Overview of the calculated electron affinity, band gap and ionisation energy of films that contain tellurium

The table collects the calculated electron affinity, band gap and ionisation energy of 8 films that contain tellurium, obtained with WC as implemented in PySCF 2.15.1. The calculations were carried out on structures that had already been relaxed with PBE.

| crystal | crystal structure | film | electron affinity (eV) | band gap (eV) | ionisation energy (eV) |
|---|---|---|---|---|---|
| Hg2TeSe(11-20) | P3m1 | 9.1 Å | 4.4 | 0.842 | 5.25 |
| Pb3TeSe2(010) | C2/m | 20.2 Å | 4.3 | 0.332 | 4.66 |
| Ge2TeS(010) | Cm | 6.0 Å | 4.1 | 0.828 | 4.97 |
| PbTe(110) | rock salt | 9.3 Å | 3.9 | 0.920 | 4.84 |
| Ge4SnTe4S(010) | Cm | 4.2 Å | 3.9 | 0.886 | 4.79 |
| GeSnTeS(010) | Cm | 4.2 Å | 3.8 | 1.043 | 4.83 |
| Zn3TeSe2(110) | – | 12 Å, Te at the surface | 3.8 | 1.294 | 5.06 |
| Cd2TeSe(11-20) | P3m1 | 4.5 Å | 3.3 | 2.292 | 5.56 |

Crystals with a larger electron affinity tend to have a smaller band gap. The tendency does not hold for Hg2TeSe(11-20) and Pb3TeSe2(010). With an electron affinity of 4.4 eV, Hg2TeSe(11-20) exceeds Pb3TeSe2(010) (4.3 eV), but its band gap, 0.842 eV, is larger than that of Pb3TeSe2(010), 0.332 eV. Values of the electron affinity range from 3.3 eV for Cd2TeSe(11-20) to 4.4 eV for Hg2TeSe(11-20).